Results for films with (100) faces: net spin moment per atom and mean nearest-neighbour distance

For 8 films with (100) faces, the net spin moment per atom and mean nearest-neighbour distance were calculated with PBEsol. The calculations were performed with VASP 6.6.1, and the results are collected in the table.

```
crystal          crystal structure                    film  net moment per atom (μB)  mean nearest-neighbour distance (Å)
CoCu(100)                     C2/m                   8.1 Å                      0.81                                2.394
Tl2FeGeTe4(100)              I-42m                  12.3 Å                      0.50                                2.789
Fe2As(100)                  P4/nmm                   8.9 Å                      1.29                                2.377
CrO2(100)                 P4_2/mnm                   4.4 Å                      0.67                                1.780
VO2(100)                  P4_2/mnm                   9.1 Å                      0.33                                1.830
LaMnRuSi2(100)               I-4m2                   6.1 Å                      0.55                                2.509
FeNi3Pd(100)                     –  7 Å, Pd at the surface                      1.00                                2.424
VPd3(100)                   I4/mmm                   3.8 Å                      0.38                                2.510
```

A systematic dependence of the net spin moment per atom on the mean nearest-neighbour distance cannot be identified from these data. Although the mean nearest-neighbour distances of CoCu(100) and Fe2As(100) are almost equal, at 2.394 Å and 2.377 Å, their net spin moments per atom are clearly different, at 0.81 μB and 1.29 μB. Averaged over the 3 crystals that contain iron, the net spin moment per atom is 0.93 μB. For the other crystals, the average is 0.55 μB.